This table summarises the electron affinity, ionisation energy and minimum direct gap of 15 single layers. The values are not measured but were calculated with PBEsol in Quantum ESPRESSO 7.5.

\begin{tabular}{lrrr}
\hline
crystal & electron affinity (eV) & ionisation energy (eV) & minimum direct gap (eV) \\
\hline
TiS2 & 5.7 & 5.82 & 0.431 \\
RhSbS4 & 5.5 & 5.73 & 0.525 \\
MgIn2Se4 & 4.6 & 5.30 & 0.761 \\
BP & 4.3 & 5.16 & 0.866 \\
BiPS3 & 4.9 & 5.59 & 0.911 \\
Bi2Te2Se & 4.6 & 5.43 & 1.179 \\
Bi2Se3 & 5.1 & 5.96 & 1.240 \\
Tl2Se & 3.3 & 4.35 & 1.534 \\
Hf2SnS6 & 5.5 & 6.53 & 1.541 \\
AlBAs2 & 3.7 & 5.16 & 1.550 \\
AlS & 4.2 & 6.21 & 2.618 \\
ZnS & 3.4 & 6.05 & 2.640 \\
Na2SnH6S6 & 3.0 & 5.66 & 2.697 \\
ZnBr2 & 3.5 & 6.94 & 3.679 \\
SnSiO3 & 1.9 & 5.64 & 3.967 \\
\hline
\end{tabular}

Within this set, the largest electron affinity belongs to TiS2 (5.7 eV), while the smallest electron affinity is found for SnSiO3 (1.9 eV). As a rule, though with some exceptions, the crystals with a larger electron affinity are those with a smaller minimum direct gap. One departure concerns Hf2SnS6 and BP. With an electron affinity of 5.5 eV, Hf2SnS6 exceeds BP (4.3 eV), while its minimum direct gap, at 1.541 eV, is larger than that of BP, at 0.866 eV. A similar exception is presented by AlS and Tl2Se. Of the two, AlS has the larger electron affinity (4.2 eV and 3.3 eV, respectively), while its minimum direct gap of 2.618 eV is nonetheless larger than the value of 1.534 eV obtained for Tl2Se.